Films that contain phosphorus and their calculated electron affinity and band gap

We used the unnamed code with r2SCAN+rVV10 to calculate the electron affinity and band gap of 12 films that contain phosphorus, and the table summarizes what came out.

| crystal | crystal structure | film | electron affinity (eV) | band gap (eV) |
|---|---|---|---|---|
| LaZnPO(100) | P4/nmm | 6.0 Å | 3.0 | 0.9 |
| Ca4P2O(100) | I4/mmm | 4.5 Å | 1.9 | 1.3 |
| In6SbAs2P3(10-10) | P31m | 6.4 Å | 4.2 | 1.2 |
| Al3GaP2N2(11-20) | P3m1 | 3.5 Å | 3.0 | 3.0 |
| Al2PN(11-20) | P3m1 | 5.2 Å | 3.7 | 1.8 |
| AlGa3PN3(010) | Cm | 5.0 Å | 3.9 | 1.7 |
| Ga3As2P(100) | I-4m2 | 6.0 Å | 4.9 | 0.5 |
| GaP(110) | zinc blende | 3.9 Å | 3.7 | 2.1 |
| HgP4(010) | P2_1/c | 7.8 Å | 4.5 | 0.6 |
| YPO4(110) | I4_1/amd | 4.9 Å | 2.6 | 5.0 |
| AlP(10-10) | wurtzite | 10.0 Å | 3.8 | 2.1 |
| BP(110) | zinc blende | 11.3 Å | 5.3 | 0.5 |

At one end of the range sits BP(110), whose electron affinity is 5.3 eV, and at the other end sits Ca4P2O(100), with 1.9 eV. On the whole, crystals with a larger electron affinity tend to have a smaller band gap, although the trend is not without exceptions. GaP(110) and Ca4P2O(100) go against this tendency: with an electron affinity of 3.7 eV, GaP(110) exceeds Ca4P2O(100) (1.9 eV) in this respect, yet its band gap, 2.1 eV, is larger than that of Ca4P2O(100), 1.3 eV. For the 3 crystals that contain oxygen, the mean electron affinity comes to 2.5 eV, and for the rest it comes to 4.1 eV.